The table lists the change in volume per atom and substitution energy of 7 point defects in crystals that contain silicon, calculated with PBE in VASP.

```
crystal,crystal structure,defect,change in volume (%),substitution energy (eV)
AlCuSi2N4,I-4,"In-doped, cell of 32 atoms",2.853,3.4
WSi2,I4/mmm,"In-doped, cell of 27 atoms",2.559,2.5
NiSi2,fluorite,"In-doped, cell of 24 atoms",2.968,1.1
Si2GeSn,P3m1,"Sb-doped, cell of 36 atoms",0.238,0.4
TiSi,Cmmm,"Hf-doped, cell of 32 atoms",1.486,0.3
Si,I4_1/amd,"Ga-doped, cell of 32 atoms",0.925,0.2
Si3Sn,P3m1,"P-doped, cell of 36 atoms",-2.247,-0.2
```

Of all the entries, In-doped NiSi2 has the largest change in volume per atom, at 2.968 %. The smallest change in volume per atom, -2.247 %, is found for P-doped Si3Sn. As a tendency, a larger change in volume per atom goes with a higher substitution energy. Compare In-doped NiSi2 with In-doped AlCuSi2N4: the change in volume per atom is 2.968 % against 2.853 %, so larger for In-doped NiSi2, while the substitution energy of In-doped NiSi2 is lower, 1.1 eV against 3.4 eV. Energies are given for neutral defects, taking the pure elements as the source and sink of atoms.